**Formation energy and density of states near the Fermi level across crystals that contain lanthanum**

For 17 crystals that contain lanthanum I calculated the formation energy and density of states near the Fermi level with PBEsol, using GPAW, and collected the results in the table below. Unlike the other columns, the mean atomic mass is simply worked out from the formula.

```
crystal,structure,formation energy (eV/atom),DOS within 0.2 eV of the Fermi level (states/eV per atom),mean atomic mass (u)
LaPb3,Cu3Au type,-0.5055,0.66,190
LaLu,WC type,0.0852,1.80,157
LaCeCd3Pb3,P-4m2,-0.3681,1.29,155
La2CdPd4Pb,P-3m1,-0.6783,0.58,128
LaSn2,Cmmm,-0.7344,0.52,125
LaInRh2Sb,I4mm,-0.6476,0.71,116
La2GaIn,P4/mmm,-0.5473,0.62,116
LaZn2,P6/mmm,-0.3180,0.82,90
La2Al2GaAs,Imm2,-0.7401,0.24,79
LaYCuS4,I4mm,-1.5481,0.16,60
La2TiMoN4,P-6m2,-1.1331,0.27,60
La2TiVS6,Fm-3m,-1.5592,0.45,57
LaCo2C2,I4/mmm,-0.2409,0.49,56
RbLaSi4,Pmmm,-0.2415,0.32,56
La2TiNiO6,P4/mmm,-2.8399,0.18,48
LaTiO3,R-3c,-3.2975,0.45,47
LaTiO3,cubic perovskite,-3.2740,0.40,47
```

Looking down the columns, crystals with a higher density of states near the Fermi level usually also show a higher mean atomic mass. For LaTiO3 (R-3c) and LaYCuS4, the density of states near the Fermi level is 0.45 states/eV per atom and 0.16 states/eV per atom, and the mean atomic mass is 47 u and 60 u. Here the crystal with the higher density of states near the Fermi level has the lower mean atomic mass, against the tendency. Whether every one of these crystals can be made is a separate question that these calculations do not answer. Some exist only on paper.